This table holds calculated lattice parameter c, lattice parameter b and shear modulus for 6 crystals of space group C2/m that contain tellurium. The method was rVV10, run in the unnamed plane-wave code.

| crystal | c (Å) | b (Å) | shear modulus (GPa) |
|---|---|---|---|
| BiAsTe3 | 7.56 | 4.33 | 18 |
| Zr2TiTe6 | 9.58 | 3.95 | 19 |
| TiSn2Te2S4 | 9.07 | 3.74 | 16 |
| AsPTe3 | 7.09 | 4.09 | 22 |
| SbAsTe3 | 7.44 | 4.28 | 21 |
| In2Bi2Sb2Te9 | 10.41 | 4.43 | 14 |

AsPTe3 has the highest shear modulus in the table, at 22 GPa. In2Bi2Sb2Te9 has the lowest shear modulus, at 14 GPa. Here lattice parameter c and shear modulus mostly move in opposite directions. A larger lattice parameter c usually comes with a lower shear modulus. Compare Zr2TiTe6 and BiAsTe3. Zr2TiTe6 has the larger lattice parameter c, 9.58 Å against 7.56 Å. But its shear modulus, 19 GPa, is higher than the 18 GPa of BiAsTe3. 3 crystals in the table contain arsenic. Their mean shear modulus is 20 GPa. The rest average 16 GPa.